### Computed mean nearest-neighbour distance and density for crystals of space group P3m1

The table lists mean nearest-neighbour distance and density for 14 crystals of space group P3m1, calculated with PBE in the unnamed code. Mean atomic mass follows directly from composition and needs no calculation.

| crystal | mean nearest-neighbour distance (Å) | density (g/cm³) | mean atomic mass (u) |
|---|---|---|---|
| ZrHfTi2W8 | 2.79 | 14.1 | 153 |
| AuPt3Sn2Bi2 | 2.79 | 12.9 | 180 |
| Ni2CuSn | 2.57 | 9.2 | 75 |
| ZnHg2Pb3Te6 | 2.91 | 6.3 | 154 |
| Si3Sn2Pb3 | 2.69 | 6.1 | 118 |
| CdPbS2 | 2.64 | 5.2 | 96 |
| MgZn4CoO6 | 1.99 | 5.0 | 37 |
| Zr2Si4Ge5C | 2.35 | 4.9 | 56 |
| Zn2TeS | 2.44 | 4.9 | 73 |
| CsKPtC2 | 2.20 | 4.7 | 78 |
| Zn2SeS | 2.40 | 4.6 | 60 |
| MgPbS2 | 2.57 | 4.2 | 74 |
| Si2GeSn | 2.45 | 4.1 | 62 |
| Si4GeSnC2 | 2.09 | 4.0 | 41 |

A higher density generally goes with a higher mean atomic mass, though not in every case. Compare MgZn4CoO6 and MgPbS2: density is 5.0 g/cm³ and 4.2 g/cm³, mean atomic mass is 37 u and 74 u. So MgZn4CoO6 has the higher density but the lower mean atomic mass. Density is mean atomic mass divided by volume per atom. The atoms of MgPbS2 are heavier than those of MgZn4CoO6, but they also occupy more space, 28.9 Å³ against 12.2 Å³. The larger volume per atom makes MgPbS2 the less dense of the two. Density ranges from 4.0 g/cm³ for Si4GeSnC2 to 14.1 g/cm³ for ZrHfTi2W8.

Some of these crystals exist only on paper. The calculations do not show which of them can be made.